## Volume per atom, Young's modulus and elastic constant C13 in a set of crystals of four elements

This section reports calculated values of the volume per atom, Young's modulus and elastic constant C13 for 12 crystals of four elements. All calculations were carried out in UPET at the PET-MAD-S 1.6 level.

```
crystal             volume per atom (Å³)  Young's modulus (GPa)  C13 (GPa)
Al4Bi2SbP (I-42m)                  28.18                   76.5      40.07
CaPdBN (P4/nmm)                    13.43                  163.6      80.78
TiTa2Nb3N6 (P3m1)                  10.68                  511.3      89.25
SrCuAgSi (R3m)                     21.43                   76.2      31.15
Al4GeSb2Se (I-42m)                 26.48                   78.1      40.68
ZrTaNb2N4 (P-6m2)                  10.98                  429.2      89.45
BaSrMg4Sb4 (P-3m1)                 31.37                   62.9      20.40
Rb2SI3Br3 (R3m)                    36.24                   18.0       6.61
Ga2InSbP2 (P3m1)                   24.59                   77.2      36.08
In3AsPN (P3m1)                     22.90                   80.8      46.67
Li4CuAsF3 (P6/mmm)                 12.73                   46.4      22.24
Na2TaVO6 (R3)                      11.15                  107.5      63.95
```

Ordering the crystals by elastic constant C13 shows that the Young's modulus mostly follows. Those with a higher elastic constant C13 usually have a higher Young's modulus. A counterexample is provided by Al4Bi2SbP and Ga2InSbP2. The former has the higher elastic constant C13, 40.07 GPa as opposed to 36.08 GPa, but the lower Young's modulus, 76.5 GPa as opposed to 77.2 GPa.

Of all crystals listed, TiTa2Nb3N6 shows the highest Young's modulus (511.3 GPa). At the other end of the range stands Rb2SI3Br3, with 18.0 GPa. For the rest of the table the mean Young's modulus is 75.5 GPa, whereas for the 3 crystals that contain tantalum it is 349.3 GPa.

Whether all of these crystals can actually be made is not addressed by calculations of this kind. Several exist only on paper.